Computed band gap, elastic constant C44 and shear modulus of crystals that contain gallium

The following table gives the band gap, elastic constant C44 and shear modulus for 17 crystals that contain gallium. These values come from r2SCAN calculations carried out in the unnamed code. The column of mean atomic mass is determined by the formula, not by the calculations.

```
crystal      structure  mean atomic mass (u)  band gap (eV)  C44 (GPa)  shear modulus (GPa)
GaInAg2Se4         I-4                 89.52           0.62      19.89                15.31
GaPO4              I-4                 27.45           5.57      20.38                19.93
AlGaInSb3       P6_3mc                 96.13           0.15      21.78                27.98
GaAgTe2          I-42d                108.20           0.74      24.21                17.87
AlGaAu2O4         R-3m                 69.33           0.54      31.17                67.95
LaGa3       Cu3Au type                 87.02           0.00      33.32                34.53
GaNiCu            P3m1                 63.99           0.00      48.25                45.15
AlGaPN            P3m1                 35.42           0.00      55.35                58.02
Ga2CuPS2         I-4m2                 49.68           0.78      56.65                43.75
Al5GaP3N3         P3m1                 28.30           0.00      60.02                67.92
Lu3GaO6            R-3                 69.06           4.44      68.81                72.77
YGaO3           P6_3cm                 41.33           3.67     109.71                80.15
GaNi5P          P4/mmm                 56.31           0.00     110.86                99.72
Al5GaN6           P31m                 24.06           4.40     117.31               129.44
Nb2GaC        P6_3/mmc                 66.89           0.00     143.17               113.97
Ga3AlN4           R-3m                 36.52           1.94     148.39               174.45
CrGaCo2        Heusler                 59.90           0.00     161.08                93.84
```

The elastic constant C44 mostly increases together with the shear modulus. AlGaAu2O4 departs from this trend. Its shear modulus is higher than that of Ga2CuPS2 (67.95 GPa against 43.75 GPa), yet its elastic constant C44 is lower (31.17 GPa against 56.65 GPa). The elastic constant C44 spans from 19.89 GPa for GaInAg2Se4 to 161.08 GPa for CrGaCo2.